Band gap and density of crystals that contain oxygen, calculated values

I computed the band gap and density for 10 crystals that contain oxygen with AM05, using SIESTA, and collect the results in the following table.

<table>
<tr><th>crystal</th><th>structure</th><th>band gap (eV)</th><th>density (g/cm³)</th></tr>
<tr><td>KLaTi2O6</td><td>I-42m</td><td>1.9</td><td>5.22</td></tr>
<tr><td>Li3Ni2SbO6</td><td>C2/m</td><td>1.1</td><td>5.20</td></tr>
<tr><td>HfTiV2O8</td><td>Cmm2</td><td>0.0</td><td>5.98</td></tr>
<tr><td>BaSrTi2O6</td><td>P4/mmm</td><td>1.8</td><td>5.64</td></tr>
<tr><td>Be2SeSO2</td><td>R3m</td><td>0.0</td><td>3.76</td></tr>
<tr><td>Sr2ZrNbO6</td><td>P4/mmm</td><td>0.0</td><td>5.55</td></tr>
<tr><td>MgZn2O3</td><td>Cm</td><td>1.5</td><td>4.68</td></tr>
<tr><td>Cs2O</td><td>R-3m</td><td>0.9</td><td>4.37</td></tr>
<tr><td>Hf5P5O2</td><td>C2/m</td><td>0.0</td><td>9.29</td></tr>
<tr><td>MgSnO2</td><td>P4/nmm</td><td>1.8</td><td>5.20</td></tr>
</table>

The density is highest for Hf5P5O2, with 9.29 g/cm³, and lowest for Be2SeSO2, with 3.76 g/cm³. Sorting the crystals by band gap does not bring their density into any recognisable order. I keep in mind that AM05 usually gives band gaps smaller than those measured.